The following table holds calculated values of the band gaps for 11 crystals that contain zinc. The calculations were done with LDA in Quantum ESPRESSO. The calculations were done on structures that had previously been relaxed with PBEsol. The mean atomic mass in the table was not calculated but follows from the formula of each crystal.

| crystal | structure | mean atomic mass (u) | band gap (eV) |
|---|---|---|---|
| Zn3W | Cu3Au type | 95.0 | 0.00 |
| CdZnS2 | R3m | 60.5 | 1.12 |
| ScZn2 | I4/mmm | 58.6 | 0.00 |
| CaZn2Cd3S6 | P3m1 | 58.4 | 1.23 |
| Mn2Zn2N | Cmmm | 50.9 | 0.00 |
| Mg4Zn2CdHgS8 | Cm | 49.8 | 1.43 |
| Zn5CoO6 | P3m1 | 40.2 | 0.00 |
| MgZn2O3 | Imm2 | 33.8 | 1.45 |
| Zn2Al3InO8 | R-3m | 32.5 | 2.75 |
| MgZnO2 | Pmn2_1 | 30.4 | 1.83 |
| MgZnO2 | R3m | 30.4 | 1.65 |

ScZn2 and CaZn2Cd3S6 have nearly the same mean atomic mass (58.6 u and 58.4 u), but clearly different band gaps: 0.00 eV and 1.23 eV. A tendency can be seen for the band gap to be smaller where the mean atomic mass is higher. An exception is seen with CaZn2Cd3S6 and Zn5CoO6: CaZn2Cd3S6 has the higher mean atomic mass (58.4 u against 40.2 u), yet its band gap (1.23 eV) is larger than that of Zn5CoO6 (0.00 eV). A mean band gap of 1.54 eV is found for the 5 crystals that contain oxygen, compared with 0.63 eV for the rest.